Young's modulus, Debye temperature, band gap and Poisson's ratio for a set of crystals that contain aluminium

The values in the table below are the Young's modulus, Debye temperature, band gap and Poisson's ratio of 6 crystals that contain aluminium, calculated with LDA using GPAW.

```
crystal      structure  Young's modulus (GPa)  elastic Debye temperature (K)  band gap (eV)  Poisson's ratio
GaAlAs2            R3m                 107.82                          358.8           0.86             0.26
AlAs              Pa-3                 112.61                          398.9           0.37             0.25
HfAlAu    half-Heusler                 171.67                          297.2           0.66             0.30
Al3Co       Cu3Au type                 181.33                          560.1           0.00             0.29
Al2NiCu        Heusler                 184.92                          493.3           0.00             0.32
Al3Ru4Si         Im-3m                 327.87                          554.9           0.00             0.28
```

The band gap and the Debye temperature broadly run against each other here, so that a larger band gap usually comes with a lower Debye temperature. Not every pair fits, though. GaAlAs2 has a band gap of 0.86 eV and HfAlAu one of 0.66 eV, so GaAlAs2 is the one with the larger band gap, and still its Debye temperature of 358.8 K is higher than the 297.2 K of HfAlAu.

As usual for LDA, the calculated band gaps are likely smaller than the measured ones.